This table brings together 7 crystals that contain selenium and their mean nearest-neighbour distance and effective hole mass. The numbers come from r2SCAN calculations run in VASP 6.6.1.

| crystal | mean nearest-neighbour distance (Å) | hole mass (mₑ) |
|---|---|---|
| Y2Se3 (Immm) | 2.85 | 0.41 |
| LiInSe2 (I-42d) | 2.57 | 0.49 |
| Mg4TeSe3 (P3m1) | 2.60 | 0.54 |
| TlAgSe (Pnma) | 2.86 | 0.60 |
| GeSe2 (P4_12_12) | 2.35 | 0.67 |
| TiHg4GeSe8 (C2) | 2.48 | 1.01 |
| Rb4B4Se5S7 (P1) | 2.26 | 1.32 |

Looking down the mean nearest-neighbour distance column, the largest value belongs to TlAgSe (2.86 Å) and the smallest to Rb4B4Se5S7 (2.26 Å). On the whole, crystals with a larger effective hole mass have a smaller mean nearest-neighbour distance, though not every pair follows this. Not all crystals follow this pattern. The effective hole mass is larger for TlAgSe (0.60 mₑ) than for LiInSe2 (0.49 mₑ), whereas the mean nearest-neighbour distance of TlAgSe (2.86 Å) is larger than that of LiInSe2 (2.57 Å).